Calculations with UPET at the PET-OMat-S+D3(BJ) level have now been completed for 10 point defects in crystals that contain sulfur, and the table gives their distance to the site's neighbours and change in volume per atom.

| crystal | crystal structure | defect | mean distance to neighbours (Å) | change in volume (%) |
|---|---|---|---|---|
| HfSnS4 | P-3m1 | Bi-doped, cell of 24 atoms | 2.70 | 1.9 |
| W2SeS3 | Pmm2 | 25% Sb | 2.60 | 7.1 |
| ZnGa2S4 | I-4 | Co-doped, cell of 35 atoms | 2.24 | −0.4 |
| Zn2SeS | P-4m2 | Ag-doped, cell of 32 atoms | 2.48 | 1.1 |
| Zn4SeS3 | P3m1 | 16.7% As | 2.45 | 1.5 |
| CdS | wurtzite | Al-doped, cell of 36 atoms | 2.29 | −1.5 |
| WS2 | P6_3/mmc | Mg-doped, cell of 24 atoms | 2.47 | 1.1 |
| ZnCd2S3 | P3m1 | Mn-doped, cell of 24 atoms | 2.42 | 0.5 |
| Ga4Te2SeS | P3m1 | 6.25% Hg | 2.64 | 0.3 |
| BaAu2SnS4 | C222_1 | V-doped, cell of 32 atoms | 2.24 | −1.4 |

Crystals with a larger change in volume per atom mostly have a larger distance to the site's neighbours as well, though not in every case. For Zn4SeS3 with 16.7% As and Ga4Te2SeS with 6.25% Hg, things go the other way: Zn4SeS3 with 16.7% As leads in change in volume per atom with 1.5 % against 0.3 %, but its distance to the site's neighbours is smaller, at 2.45 Å compared with 2.64 Å. The largest change in volume per atom in the table belongs to W2SeS3 with 25% Sb, at 7.1 %, and the smallest to Al-doped CdS, at −1.5 %.